Results for sheets that contain tellurium: work function and density of states near the Fermi level

We calculate work function and density of states near the Fermi level for 6 sheets that contain tellurium with PBEsol, using GPAW, and list them below. Structure relaxation precedes these calculations and uses PBE+D3(BJ).

```
crystal                      form  work function (eV)  DOS within 0.2 eV of the Fermi level (states/eV per atom)
SiTe2        parallel, Te over Si                4.87                                                      0.476
HfTe3                    2 layers                4.71                                                      0.333
HfTe2        parallel, Te over Te                4.74                                                      0.273
ZrTeSe       parallel, Se over Te                4.99                                                      0.258
HfTeSe                   5 layers                4.95                                                      0.225
ZrHf2Te3Se3              2 layers                4.98                                                      0.204
```

Crystals with a larger work function tend to have a lower density of states near the Fermi level. Not every pair follows the rule. The work function of SiTe2 is larger than that of HfTe3, 4.87 eV against 4.71 eV, yet its density of states near the Fermi level, 0.476 states/eV per atom, is higher than that of HfTe3, 0.333 states/eV per atom. Splitting the table gives a mean work function of 4.97 eV for the 3 crystals that contain selenium and 4.77 eV for the rest.